### Calculated mean nearest-neighbour distance and Drude plasma energy of crystals that contain copper

The table below gives the mean nearest-neighbour distance and Drude plasma energy of 6 crystals that contain copper, which I calculated with PBEsol in VASP 6.6.1.

```
crystal,mean nearest-neighbour distance (Å),Drude plasma energy (eV)
Cu5Sn (C2),2.59,6.77
NiCu2Pt (R3m),2.51,5.71
CuSn3 (P4/mmm),2.94,9.22
AlCoCu (half-Heusler),2.37,4.17
AlCuAgIr (P3m1),2.56,6.18
TiAl2Cu (P4/mmm),2.71,4.51
```

Crystals with a higher Drude plasma energy mostly have a larger mean nearest-neighbour distance as well. AlCuAgIr and TiAl2Cu go against this: AlCuAgIr has the higher Drude plasma energy of the two (6.18 eV against 4.51 eV), yet its mean nearest-neighbour distance is smaller (2.56 Å against 2.71 Å). The mean nearest-neighbour distance is largest for CuSn3 and smallest for AlCoCu.